The following table gives calculated values for the density of states near the Fermi level, lattice parameter a, Fermi velocity and density of 9 crystals of the Cu3Au type that contain silver. The calculations were carried out in GPAW with LDA.

| crystal | DOS within 0.2 eV of the Fermi level (states/eV per atom) | a (Å) | mean Fermi velocity (×10⁵ m/s) | density (g/cm³) |
|---|---|---|---|---|
| TaAg3 | 1.786 | 4.0515 | 2.08 | 12.6 |
| AgMo3 | 0.598 | 3.9160 | 6.42 | 10.9 |
| Ag3Pt | 0.340 | 3.9648 | 8.48 | 13.8 |
| Ag3Au | 0.258 | 4.0154 | 10.78 | 13.4 |
| ZnAg3 | 0.262 | 3.9466 | 11.65 | 10.5 |
| MgAg3 | 0.277 | 4.0249 | 11.97 | 8.9 |
| InAg3 | 0.282 | 4.0848 | 12.52 | 10.7 |
| CdAg3 | 0.260 | 4.0519 | 12.78 | 10.9 |
| Al3Ag | 0.338 | 3.9994 | 12.93 | 4.9 |

There is a general tendency for the Fermi velocity to be lower where the density is higher. Not every crystal fits this picture. For CdAg3 the density is 10.9 g/cm³, which is higher than the 10.5 g/cm³ of ZnAg3, but for ZnAg3 the Fermi velocity is 11.65 ×10⁵ m/s, and that of CdAg3, 12.78 ×10⁵ m/s, is higher. One more exception can be observed. Here Ag3Pt shows a higher density than TaAg3, with 13.8 g/cm³ against 12.6 g/cm³, while the Fermi velocity of Ag3Pt (8.48 ×10⁵ m/s) is higher than that of TaAg3 (2.08 ×10⁵ m/s). Although AgMo3 and InAg3 have almost equal density, 10.9 g/cm³ and 10.7 g/cm³, their values of Fermi velocity are clearly different, 6.42 ×10⁵ m/s and 12.52 ×10⁵ m/s.